In what follows, 8 films that contain selenium are compared by their surface energy, electron affinity and band gap, all calculated with PBEsol in VASP 6.6.1.

```
crystal            crystal structure    film  surface energy (J/m²)  electron affinity (eV)  band gap (eV)
Hg5TeSe4(100)                  I-4m2   6.6 Å                    0.2                   4.568          0.535
GeSe2(110)                     I-42d  14.3 Å                    0.5                   4.731          1.353
ZnHg3Te2Se2(010)                  Cm   4.4 Å                    0.2                   3.838          1.412
SrMgSe2(110)                  P4/mmm   5.9 Å                    0.3                   3.318          1.452
Zn2Cd2SeS3(11-20)                R3m   6.0 Å                    0.4                   3.946          1.881
NaBiSeS(11-20)                   R3m   4.1 Å                    0.3                   2.746          2.097
CaSe(001)                  rock salt   5.9 Å                    0.4                   2.609          2.320
Be4CdSe2S3(11-20)                R3m   3.6 Å                    0.4                   3.232          3.232
```

The band gap ranges from 0.535 eV for Hg5TeSe4(100) to 3.232 eV for Be4CdSe2S3(11-20). In general, a larger band gap goes with a smaller electron affinity, though not in every case. An exception appears with GeSe2(110) and Hg5TeSe4(100). Although GeSe2(110) has the larger band gap (1.353 eV against 0.535 eV), its electron affinity of 4.731 eV is larger than the 4.568 eV of Hg5TeSe4(100). The 3 crystals that contain sulfur have a mean band gap of 2.403 eV, the others one of 1.414 eV.